Calculated lattice parameter c and volume per atom of crystals of space group Cmc2_1 that contain arsenic

For this exercise we computed the lattice parameter c and volume per atom of 9 crystals of space group Cmc2_1 that contain arsenic with PET-OMAD-S, using UPET 0.3.1, and collected the results in the following table.

```
crystal    c (Å)  volume per atom (Å³)
In3AsP2   6.8969                 26.31
Ga2InAs3  6.7298                 24.42
Al2GaAs3  6.5894                 22.86
AlGa2As3  6.5872                 22.78
Ga3AsP2   6.4054                 20.91
Si2As2O   6.0152                 19.63
Al3As2N   5.9518                 17.58
MoAsP     5.1252                 15.46
Ga3AsN2   5.5953                 14.34
```

The lattice parameter c is largest for In3AsP2, at 6.8969 Å, and smallest for MoAsP, at 5.1252 Å. Crystals with a larger lattice parameter c tend to have a larger volume per atom as well. Contrary to this tendency, Ga3AsN2 has a larger lattice parameter c than MoAsP (5.5953 Å against 5.1252 Å), while its volume per atom is smaller (14.34 Å³ against 15.46 Å³).